I computed the maximum atomic spin moment and maximum gap near the Fermi level of 14 point defects in crystals that contain oxygen at the PBE level with GPAW 26.7.0, and the table below summarizes the values. The crystal structures had been relaxed with PBEsol before these calculations.

```
crystal    crystal structure                                             defect  max. spin moment of an atom (μB)  max. gap near the Fermi level (eV)
SnSiO4               P-42_1m                         Nb-doped, cell of 24 atoms                              0.72                                1.79
BAsO4                    I-4                         Ge-doped, cell of 30 atoms                              0.10                                4.37
Mg2ZnO3               I4/mmm  6.67% N, +0.75% biaxial strain in the (001) plane                              0.14                                2.12
Al2O3                   R-3c                         Ge-doped, cell of 40 atoms                              0.28                                3.58
Li4GeO4                 Cmcm                         Sb-doped, cell of 36 atoms                              0.16                                2.17
AlFeBi2O6                 R3         Bi vacancy (site 2 of 2), cell of 39 atoms                              3.64                                0.38
GeO2                  P3_121                          N-doped, cell of 27 atoms                              0.31                                1.75
AlGaO3                   R32                                           12.5% Ge                              0.24                                3.02
AlGa2InO6                 R3                         Ti-doped, cell of 40 atoms                              0.63                                3.00
MnN2O6                  Pa-3                         Ag-doped, cell of 36 atoms                              4.21                                1.19
GeSn3O8                 Immm         Sn vacancy (site 1 of 2), cell of 23 atoms                              0.37                                1.08
ScAl2InO6                 R3                       Sc vacancy, cell of 39 atoms                              0.27                                2.96
Hf2SiSnO8               Imm2         Hf vacancy (site 2 of 2), cell of 23 atoms                              0.37                                2.18
SiGeO4                C222_1                         Al-doped, cell of 24 atoms                              0.10                                4.41
```

As a rule, though with some exceptions, I find a smaller maximum atomic spin moment for crystals whose maximum gap near the Fermi level is larger. This does not hold for Ge-doped Al2O3 and Mg2ZnO3 with 6.67% N. Although the maximum gap near the Fermi level of Ge-doped Al2O3 is larger (3.58 eV compared with 2.12 eV), its maximum atomic spin moment of 0.28 μB is larger than the 0.14 μB of Mg2ZnO3 with 6.67% N.